We calculated the density and density of states near the Fermi level for 9 crystals that contain nitrogen with PBEsol in Quantum ESPRESSO 7.5. The results are given in the table. Whether all of these crystals can actually be made was not settled by the calculations, and some of them exist only on paper.

| crystal | structure | density (g/cm³) | DOS within 0.2 eV of the Fermi level (states/eV per atom) |
|---|---|---|---|
| YSc3N | Pm-3m | 4.110 | 1.6 |
| WMo2N | P6_3/mmc | 12.505 | 0.7 |
| ZrMoN2 | P3m1 | 8.209 | 0.5 |
| Zr2Ti2CN3 | R3m | 6.412 | 0.3 |
| Zr2TiN3 | P-3m1 | 6.865 | 0.3 |
| Ta4CN3 | P-3m1 | 15.001 | 0.3 |
| LiAgGeN2 | P-4m2 | 6.039 | 0.2 |
| MgGaN | P4/nmm | 4.789 | 0.1 |
| YTlCdN2 | Pmm2 | 6.767 | 0.0 |

The density did not follow the density of states near the Fermi level in any clear way here. The density of states near the Fermi level was highest for YSc3N and lowest for YTlCdN2, with values of 1.6 states/eV per atom and 0.0 states/eV per atom.